This table records the maximum atomic spin moment and degree of spin polarisation near the Fermi level obtained for 12 crystals that contain oxygen. All values were calculated with PBEsol in VASP 6.6.1.

```
crystal                   max. spin moment of an atom (μB)  degree of spin polarisation (%)
BaCoWSnO6 (F-43m)                                     2.60                              100
Ti2FeSeO3 (Cm)                                        2.72                               89
Zn3Cu2O5 (Imm2)                                       0.35                               26
LuVO3 (Imma)                                          1.78                               99
VRuO3 (R32)                                           0.88                               62
NbMn2RuO6 (R3)                                        4.25                              100
RuGePb2O6 (I4/m)                                      1.26                               82
TiVO3 (cubic perovskite)                              2.71                               99
CoRuBi2O6 (C2/m)                                      0.66                                0
PrBi2BrO4 (P4/mmm)                                    1.75                               97
SrCaRu2O6 (Fm-3m)                                     1.12                                9
MgMnO2 (P4/mmm)                                       2.90                               42
```

At 4.25 μB, NbMn2RuO6 showed the largest maximum atomic spin moment of the table. Zn3Cu2O5 showed the smallest maximum atomic spin moment, at 0.35 μB. A higher degree of spin polarisation near the Fermi level generally went together with a larger maximum atomic spin moment. One exception was LuVO3: its degree of spin polarisation near the Fermi level was higher than that of MgMnO2 (99 % against 42 %), yet its maximum atomic spin moment was smaller (1.78 μB against 2.90 μB). A similar degree of spin polarisation near the Fermi level did not mean a similar maximum atomic spin moment: LuVO3 and NbMn2RuO6 had 99 % and 100 %, yet 1.78 μB and 4.25 μB.